The table lists 19 crystals of two elements together with their minimum optical phonon frequency, transverse speed of sound and maximum zone-centre phonon frequency without LO shift, calculated with rigid-ion Morse in LAMMPS. Unlike the other columns, the mean atomic mass is obtained from the formula and not from calculation.

| crystal | min. optical phonon at Γ (cm⁻¹) | transverse speed of sound (km/s) | mean atomic mass (u) | max. phonon at Γ, no LO shift (cm⁻¹) |
|---|---|---|---|---|
| SiO2 (R32) | 80.95 | 3.38 | 20.03 | 1042 |
| SiO2 (P4_2/mnm) | 265.13 | 6.02 | 20.03 | 1038 |
| SiO2 (P3_221) | 166.21 | 3.94 | 20.03 | 1052 |
| SiO2 (P3_121) | 166.20 | 3.94 | 20.03 | 1052 |
| SiO2 (P6_222) | −76.57 | 2.91 | 20.03 | 1077 |
| Al2O3 (R3m) | 200.29 | 4.95 | 20.39 | 883 |
| Al2O3 (C2/m) | 179.59 | 4.98 | 20.39 | 933 |
| TiO2 (P3_121) | 23.93 | 2.78 | 26.62 | 952 |
| TiO2 (I4_1/amd) | 258.05 | 4.55 | 26.62 | 776 |
| TiO2 (Pbcn) | 222.10 | 5.13 | 26.62 | 853 |
| TiO2 (Pbca) | 149.12 | 5.19 | 26.62 | 863 |
| GeO2 (P4_2/mnm) | 217.80 | 5.16 | 34.88 | 975 |
| ZnO (wurtzite) | 111.02 | 2.60 | 40.69 | 658 |
| ZrO2 (I4_1/amd) | 193.87 | 3.80 | 41.07 | 885 |
| ZrO2 (Pca2_1) | 183.76 | 5.08 | 41.07 | 890 |
| ZrO2 (fluorite) | 435.83 | 5.11 | 41.07 | 714 |
| SnO2 (Pbcn) | 160.27 | 3.96 | 50.24 | 824 |
| SnO2 (rutile) | 171.45 | 4.09 | 50.24 | 857 |
| SnO2 (I4_1/amd) | 173.40 | 3.26 | 50.24 | 773 |

The transverse speed of sound and the minimum optical phonon frequency tend to rise together across the table. Of TiO2 (Pbca) and ZrO2 (I4_1/amd), it is TiO2 (Pbca) that has the higher transverse speed of sound (5.19 km/s, against 3.80 km/s for ZrO2 (I4_1/amd)). Its minimum optical phonon frequency, however, is lower: 149.12 cm⁻¹ against 193.87 cm⁻¹. With respect to the transverse speed of sound, the extremes are SiO2 (P4_2/mnm) at 6.02 km/s and ZnO at 2.60 km/s. A similar transverse speed of sound does not imply a similar minimum optical phonon frequency. For TiO2 (Pbca) and ZrO2 (fluorite) the transverse speed of sound is 5.19 km/s and 5.11 km/s, while the minimum optical phonon frequency is 149.12 cm⁻¹ and 435.83 cm⁻¹. Following the usual convention, an imaginary frequency is entered in the table as a negative number, and any such entry indicates that the structure in this form is not stable.